### Data set: crystals that contain antimony and their volume per atom and density

Each row of the table is one of 12 crystals that contain antimony. The columns give volume per atom and density, calculated with PET-MAD-S 1.6+D3(BJ) and the program UPET 0.3.1.

| crystal | structure | volume per atom (Å³) | density (g/cm³) |
|---|---|---|---|
| Bi3SbTe6 | Pm | 34.51 | 7.29 |
| Bi3SbTeSe3S2 | Cm | 28.32 | 6.90 |
| BiSb5Te9 | Cm | 33.25 | 6.55 |
| Sr2GaSbO6 | Fm-3m | 12.12 | 6.34 |
| BiSb3Te4S2 | Cm | 30.37 | 6.28 |
| Ga2In2Sb3P | Cm | 28.95 | 5.49 |
| Ga2In2Sb2AsP | P1 | 27.22 | 5.48 |
| AlGa3Sb4 | P-43m | 28.59 | 5.25 |
| Al2In3Sb5 | I-4m2 | 32.15 | 5.20 |
| SbI3 | P6_3 | 41.00 | 5.09 |
| AlIn3Sb2P2 | Cmm2 | 28.17 | 4.99 |
| NaLi2Sb | Heusler | 18.74 | 3.51 |

Plotting the volume per atom against the density would give a scattered picture. In this table the two show no clear connection. The density follows from two numbers. One is the mean atomic mass in u. The other is the volume per atom in Å³. Their ratio, times 1.6605, gives the density in g/cm³.